## Calculated mean nearest-neighbour distance, minimum optical phonon frequency, elastic constant C12 and Young's modulus of crystals of space group P-3m1

The table lists the mean nearest-neighbour distance, minimum optical phonon frequency, elastic constant C12 and Young's modulus of 12 crystals of space group P-3m1, which I calculated with MACE-MPA-0 in MACE.

```
crystal,mean nearest-neighbour distance (Å),min. optical phonon at Γ (cm⁻¹),C12 (GPa),Young's modulus (GPa)
Li6I3N,2.495,42.3,20.36,42.49
ZrHfTaN3,2.240,43.4,225.70,274.88
Ta4CN3,2.187,52.4,264.73,271.53
Hf4Al2CO,2.421,53.1,84.01,191.82
NiCu3Ru2,2.565,63.1,157.78,186.90
LaLuSc2O6,2.120,66.9,113.59,160.67
Sr3SO2,2.711,75.4,42.48,96.57
In2Ni3Au,2.647,79.5,110.59,101.10
Zr3CN2,2.307,89.2,150.44,401.11
LuScGa2O6,2.001,90.9,122.60,204.29
ZrTaN2,2.241,94.6,189.09,320.37
Zr2SiN3,2.142,125.0,179.73,248.28
```

In general, where the Young's modulus is higher, the elastic constant C12 tends to be higher too. Zr3CN2 and Ta4CN3 go against this. Zr3CN2 has the higher Young's modulus of the two (401.11 GPa against 271.53 GPa), but its elastic constant C12 of 150.44 GPa is lower than the 264.73 GPa of Ta4CN3. I also see the tendency broken for Hf4Al2CO against LaLuSc2O6. With 191.82 GPa, Hf4Al2CO has a higher Young's modulus than LaLuSc2O6 (160.67 GPa), while its elastic constant C12 (84.01 GPa) is lower than that of LaLuSc2O6 (113.59 GPa). Ta4CN3 has the highest elastic constant C12 in the table (264.73 GPa), and Li6I3N has the lowest elastic constant C12 (20.36 GPa). The mean elastic constant C12 is 226.51 GPa for the 3 crystals that contain tantalum and 109.06 GPa for the remaining ones.